Below are 11 point defects in crystals that contain copper, each with its change in volume per atom and distance to the site's neighbours as calculated with EAM in LAMMPS.

| crystal | crystal structure | defect | change in volume (%) | mean distance to neighbours (Å) |
|---|---|---|---|---|
| NiCu | R-3m | 25% Au | 5.421 | 2.57 |
| Co3Cu3Pt2 | P-4m2 | 25% Ag | 2.289 | 2.60 |
| Cu | fcc | Al-doped, cell of 27 atoms | 1.280 | 2.59 |
| CoCu | R-3m | 6.25% Al | 1.253 | 2.58 |
| Ni7Cu | Fm-3m | Al-doped, cell of 32 atoms | 1.069 | 2.54 |
| Co2Cu | P2/m | 8.33% Pd | 0.938 | 2.56 |
| CoCu2Ag | P3m1 | 25% Fe | 0.361 | 2.65 |
| Cu5Pt | P-3m1 | 20% Fe | 0.291 | 2.57 |
| Co3Ni2Cu | P-3m1 | 16.7% Fe | 0.235 | 2.51 |
| Co2Cu3 | R-3m | 7.14% Ni | -0.058 | 2.53 |
| CuAu7 | Fm-3m | 3.57% Ni | -1.105 | 2.80 |

- The change in volume per atom ranges from -1.105 % for CuAu7 with 3.57% Ni to 5.421 % for NiCu with 25% Au.
- Sorting by change in volume per atom leaves the distance to the site's neighbours without a recognizable pattern.
- The 3 crystals that contain nickel have a mean change in volume per atom of 2.242 %, the others a mean of 0.656 %.